Table of elastic constant C44 and maximum atomic spin moment for crystals of the Cu3Au type that contain nickel

Calculations with PBEsol in Quantum ESPRESSO gave the elastic constant C44 and maximum atomic spin moment of 7 crystals of the Cu3Au type that contain nickel. These values are collected in the table.

\begin{tabular}{lrr}
\hline
crystal & C44 (GPa) & max. spin moment of an atom (μB) \\
\hline
Ni3Pt & 143 & 0.8 \\
Co3Ni & 170 & 1.7 \\
MnNi3 & 152 & 3.0 \\
AlNi3 & 146 & 0.3 \\
FeNi3 & 151 & 2.9 \\
Ni3Pd & 130 & 0.7 \\
ZnNi3 & 122 & 0.5 \\
\hline
\end{tabular}

In most pairs of crystals, the one with the larger maximum atomic spin moment also has the higher elastic constant C44. Check Ni3Pd and AlNi3 for yourself. Ni3Pd has the larger maximum atomic spin moment (0.7 μB, against 0.3 μB for AlNi3), yet its elastic constant C44 (130 GPa) is lower than that of AlNi3 (146 GPa). For Co3Ni, the elastic constant C44 is 170 GPa. No other crystal here reaches that. At the other end stands ZnNi3, with 122 GPa.